## Maximum gap near the Fermi level and maximum atomic spin moment in point defects in crystals that contain oxygen

For 13 point defects in crystals that contain oxygen, maximum gap near the Fermi level and maximum atomic spin moment were calculated with SCAN+rVV10, using VASP 6.6.1. The table gives the results. Structures come from an earlier relaxation with r2SCAN.

```
crystal    crystal structure                               defect  max. gap near the Fermi level (eV)  max. spin moment of an atom (μB)
CaSnO3                   R-3                             12.5% Ga                                 3.6                             0.107
Ba2LaTaO6                R-3           Zr-doped, cell of 40 atoms                                 4.1                             0.127
Ba2LaNbO6               I4/m  Ba-on-La antisite, cell of 40 atoms                                 3.6                             0.145
LaGaO3                  R-3c           Hg-doped, cell of 30 atoms                                 2.7                             0.204
CaTaAlO5                C2/c           Hg-doped, cell of 32 atoms                                 2.9                             0.272
Ba3V2O8                 R-3m           Hf-doped, cell of 26 atoms                                 3.3                             0.358
CaCdC2O6                 R-3           Ag-doped, cell of 40 atoms                                 3.4                             0.419
HfO2                  P2_1/c                             12.5% Cd                                 4.0                             0.466
Ta2O5                   Cmmm           Na-doped, cell of 28 atoms                                 1.3                             0.678
TiZnO3                   R3c           Cu-doped, cell of 40 atoms                                 1.2                             0.689
LaAlO3                  R-3c           Cu-doped, cell of 70 atoms                                 2.8                             1.036
ZnO              zinc blende           Co-doped, cell of 32 atoms                                 0.6                             2.608
SiO2                P4_12_12                             6.25% Fe                                 2.5                             3.235
```

Mostly, the maximum gap near the Fermi level is smaller in crystals whose maximum atomic spin moment is larger. The tendency does not always hold. For HfO2 with 12.5% Cd, the maximum atomic spin moment is larger than for Hg-doped LaGaO3 (0.466 μB against 0.204 μB), and still its maximum gap near the Fermi level is larger (4.0 eV against 2.7 eV). Mean maximum gap near the Fermi level: 3.7 eV for the 3 crystals that contain barium, 2.5 eV for the others.